Fermi velocity and density of states near the Fermi level for a set of elemental crystals

The following table collects the calculated Fermi velocity and density of states near the Fermi level of 7 elemental crystals. The calculations were carried out in VASP 6.6.1 at the PBE+rVV10L level. Before these calculations, the structures were relaxed with PBEsol.

```
crystal,structure,mean Fermi velocity (×10⁵ m/s),DOS within 0.2 eV of the Fermi level (states/eV per atom)
Fe,bcc,4.1,0.945
Ir,fcc,8.1,0.893
Ru,hcp,6.6,0.797
In,P6_3/mmc,10.6,0.451
In,I4/mmm,15.3,0.439
Cu,fcc,11.0,0.297
Ag,Cmcm,13.1,0.239
```

The highest Fermi velocity in the table belongs to In (I4/mmm), with 15.3 ×10⁵ m/s, and the lowest to Fe, with 4.1 ×10⁵ m/s. Crystals with a higher Fermi velocity tend to have a lower density of states near the Fermi level. The tendency does not hold for Ir and Ru. With a Fermi velocity of 8.1 ×10⁵ m/s, Ir exceeds Ru (6.6 ×10⁵ m/s), but the density of states near the Fermi level of Ir, 0.893 states/eV per atom, is higher than that of Ru, 0.797 states/eV per atom.